Table of calculated formation energy, elastic constant C44, Young's modulus and band gap: crystals that contain strontium

The table reports formation energy, elastic constant C44, Young's modulus and band gap for 9 crystals that contain strontium. These values were not measured but calculated, with HSE06 in the unnamed code.

```
crystal	structure	formation energy (eV/atom)	C44 (GPa)	Young's modulus (GPa)	band gap (eV)
SrPbO3	cubic perovskite	-1.59	58.3	181.38	0.00
BaSr2CaSb2O	I4mm	-1.69	21.2	58.86	1.51
SrCuAgGe2	I-4m2	-0.33	44.9	99.52	0.00
SrCuAuGe2	I-4m2	-0.43	44.6	105.78	0.00
SrCuPdGe2	I-4m2	-0.57	40.8	96.74	0.00
Sr2NiCuSb2	P-6m2	-0.78	29.5	73.17	0.00
Sr4CaO5	I4/m	-2.79	60.3	153.02	4.88
SrYFe2O5	P4/mmm	-2.46	51.8	188.30	0.00
SrPdGe3	I4mm	-0.59	37.9	74.28	0.00
```

In most cases, the elastic constant C44 is higher where the Young's modulus is higher. One deviation is seen for SrYFe2O5 compared with Sr4CaO5: the Young's modulus is higher for SrYFe2O5 (188.30 GPa) than for Sr4CaO5 (153.02 GPa), whereas the elastic constant C44 of SrYFe2O5 (51.8 GPa) is lower than that of Sr4CaO5 (60.3 GPa). The elastic constant C44 is highest for Sr4CaO5 (60.3 GPa) and lowest for BaSr2CaSb2O (21.2 GPa).